Results for crystals that contain aluminium: density, Fermi velocity, volume per atom and minimum optical phonon frequency

For 8 crystals that contain aluminium, the density, Fermi velocity, volume per atom and minimum optical phonon frequency were calculated with RPBE using SIESTA, and the results are given below.

\begin{tabular}{lrrrrr}
\hline
crystal & structure & density (g/cm³) & mean Fermi velocity (×10⁵ m/s) & volume per atom (Å³) & min. optical phonon at Γ (cm⁻¹) \\
\hline
Al2Mo & CdI2 type & 5.370 & 4.2 & 15.451 & 50.79 \\
Al2Co & CdI2 type & 4.729 & 5.2 & 13.215 & 59.94 \\
AlSbP2 & P-4m2 & 3.339 & 4.8 & 26.196 & 83.93 \\
Al2Re & CdI2 type & 9.009 & 7.9 & 14.756 & 112.91 \\
Al3Cu & C2/m & 3.916 & 11.1 & 15.318 & 118.54 \\
Al2Ir & P4/mmm & 7.761 & 8.6 & 17.557 & 179.68 \\
Al2Pt & antifluorite & 7.660 & 9.8 & 17.996 & 221.30 \\
Al2Co & I4/mmm & 4.807 & 3.0 & 13.001 & 231.37 \\
\hline
\end{tabular}

When the crystals are ordered by minimum optical phonon frequency, the values of the Fermi velocity show no clear trend.